### Calculated distance to the site's neighbours and change in volume per atom of point defects in crystals that contain silicon

Table entries give the distance to the site's neighbours and change in volume per atom for 12 point defects in crystals that contain silicon. These values come from SevenNet-l3i5 calculations carried out in SevenNet 0.13.0.

```
crystal    crystal structure                      defect  mean distance to neighbours (Å)  change in volume (%)
WSiC2                    R3m                     12.5% P                           2.1992                  5.69
Mg2SiGeN4                 Pc                     6.25% S                           2.1942                  4.90
SiGeSn2O8               Imm2                      25% Bi                           2.1726                  3.30
ScInSi2O7                 C2  Ga-doped, cell of 33 atoms                           1.8306                  2.20
SiGe                    P3m1  In-doped, cell of 32 atoms                           2.6025                  2.16
CoNiSi4               P4/mmm                    12.5% Ge                           2.5797                  1.93
TiSi                    Cmmm  Zr-doped, cell of 32 atoms                           2.8701                  1.71
Nb4SiC3             P6_3/mmc                    16.7% Sb                           2.8557                  1.58
Si7Ge3                  Imm2  Al-doped, cell of 30 atoms                           2.4641                  0.80
SiGe3                   P3m1  As-doped, cell of 32 atoms                           2.5433                  0.75
MgSiN2                  R-3m  Zn-doped, cell of 28 atoms                           2.2044                  0.42
SnSiO4                    P2                     4.17% N                           1.7260                 −3.03
```

There is no discernible relation between the change in volume per atom and the distance to the site's neighbours in these data. The change in volume per atom ranges from −3.03 % for SnSiO4 with 4.17% N to 5.69 % for WSiC2 with 12.5% P.